Calculated values of the band gap on the k-point mesh, net spin moment per atom and formation energy for 14 crystals of four elements are collected in the table. The calculations used PBE+U in VASP. A gap below 0.1 eV counts as zero.

\begin{tabular}{lrrrr}
\hline
crystal & structure & gap on the k-point mesh (eV) & net moment per atom (μB) & formation energy (eV/atom) \\
\hline
CsBe3NiF9 & P-6c2 & 6.3 & 0.143 & -3.27 \\
Mg2FeOF4 & Cmcm & 3.1 & 0.500 & -3.19 \\
Y2CrCoO6 & P2\_1/c & 1.1 & 0.300 & -2.93 \\
RbFeSi3O8 & C2 & 3.4 & 0.000 & -2.87 \\
KMgNiF6 & Imma & 2.2 & 0.000 & -2.85 \\
La2MnIrO6 & P2\_1/c & 0.0 & 0.400 & -2.74 \\
CaNiB3O7 & Cmme & 0.0 & 0.083 & -2.63 \\
Ta2MnBi2O9 & Cmc2\_1 & 2.9 & 0.000 & -2.61 \\
Na4Ti3Mn2O12 & P-3 & 1.6 & 0.000 & -2.58 \\
VMnO3F2 & P2\_1/m & 1.7 & 0.571 & -2.42 \\
SrV2TlO6 & P4/mmm & 0.0 & 0.117 & -2.33 \\
Ba2CrIrO6 & Fm-3m & 0.0 & 0.100 & -2.33 \\
Ca5Fe4NO13 & Pm & 0.7 & 0.043 & -2.25 \\
LiMn4TlO10 & Pm & 0.2 & 0.750 & -1.53 \\
\hline
\end{tabular}

The net spin moment per atom and the band gap on the k-point mesh show no clear relation in this table.